# Calculated mean nearest-neighbour distance, formation energy and density for crystals of space group P3m1

For 12 crystals of space group P3m1, mean nearest-neighbour distance, formation energy and density were calculated with LDA using CP2K and are tabulated below. Unlike the other columns, the mean atomic mass is taken from the formula. Measured volumes are usually slightly larger than those from LDA, so measured densities are slightly lower. Some of these crystals exist only on paper, and calculations of this kind do not show which can be made.

| crystal | mean atomic mass (u) | mean nearest-neighbour distance (Å) | formation energy (eV/atom) | density (g/cm³) |
|---|---|---|---|---|
| GaGe2BiTe5 | 118.00 | 2.8983 | -0.12 | 7.1 |
| Si3Sn4C9 | 41.70 | 1.8782 | 0.99 | 5.5 |
| Si3Ge9Sn4 | 75.80 | 2.4505 | 0.09 | 5.2 |
| In4TeSeS2 | 91.25 | 2.6175 | -0.49 | 5.4 |
| GaInGe2Te5 | 107.53 | 2.8414 | -0.15 | 6.7 |
| GaTlS2 | 84.56 | 2.4543 | -0.45 | 6.1 |
| Al4In4Te2Se3S3 | 72.22 | 2.5341 | -0.56 | 4.6 |
| Zn3CdTe2Se2 | 90.21 | 2.5169 | -0.47 | 5.8 |
| Al2InN3 | 35.13 | 1.9056 | -1.13 | 4.9 |
| ScAlTe3 | 90.95 | 2.7257 | -0.64 | 5.1 |
| Bi6Te5Se | 164.24 | 3.0593 | -0.20 | 8.4 |
| Zn5CdS6 | 52.64 | 2.3132 | -0.88 | 4.5 |

On the whole, the mean atomic mass is higher where the mean nearest-neighbour distance is larger. The trend does not hold for Al4In4Te2Se3S3 and GaTlS2. Al4In4Te2Se3S3 has the larger mean nearest-neighbour distance, 2.5341 Å against 2.4543 Å, but its mean atomic mass is lower, 72.22 u against 84.56 u.